The following 9 crystals that contain aluminium were calculated with SevenNet-0+D3(BJ), using SevenNet. For each crystal the table shows the minimum optical phonon frequency, density and mean nearest-neighbour distance.

```
crystal,structure,min. optical phonon at Γ (cm⁻¹),density (g/cm³),mean nearest-neighbour distance (Å)
Lu2AlGaO6,Cm,30.04,7.511,1.96
YAlO3,Imma,110.36,5.329,1.96
YAlGaN3,I4mm,-195.55,5.605,1.99
YAlO3,cubic perovskite,-63.69,5.413,2.00
AlGaBi2O6,P-6m2,57.59,7.663,2.00
AlBiO3,P3m1,89.65,7.181,2.01
La2AlInO6,R-3,55.17,6.838,2.04
LaAlO3,P3m1,98.81,5.513,2.05
AlAuSe2,Pmn2_1,30.12,6.745,2.44
```

Looking at the minimum optical phonon frequency column, the largest value is 110.36 cm⁻¹ for YAlO3 (Imma) and the smallest is −195.55 cm⁻¹ for YAlGaN3. We see no clear trend connecting the minimum optical phonon frequency to the mean nearest-neighbour distance here.

The phonon table uses negative numbers to denote imaginary frequencies. Where one occurs, the conclusion is that the structure is not stable in the form given.